I calculated the density, volume per atom, Fermi velocity and maximum zone-centre phonon frequency without LO shift of 6 crystals of space group P6/mmm with PBE, using the unnamed code, and collected the results in the table below.

\begin{tabular}{lrrrr}
\hline
crystal & density (g/cm³) & volume per atom (Å³) & mean Fermi velocity (×10⁵ m/s) & max. phonon at Γ, no LO shift (cm⁻¹) \\
\hline
MnB2 & 5.62 & 7.535 & 4.8 & 871.46 \\
MgB2 & 2.64 & 9.616 & 8.3 & 688.08 \\
Nb & 8.34 & 18.488 & 4.5 & 191.66 \\
Ta & 16.12 & 18.635 & 4.5 & 147.12 \\
Zr & 6.56 & 23.109 & 3.2 & 145.19 \\
LaHg2 & 11.06 & 27.021 & 5.1 & 109.16 \\
\hline
\end{tabular}

In this table MnB2 reaches the highest maximum zone-centre phonon frequency without LO shift, 871.46 cm⁻¹, while LaHg2 has the lowest maximum zone-centre phonon frequency without LO shift, 109.16 cm⁻¹. In this table the volume per atom runs against the maximum zone-centre phonon frequency without LO shift in strict order: no crystal is out of place.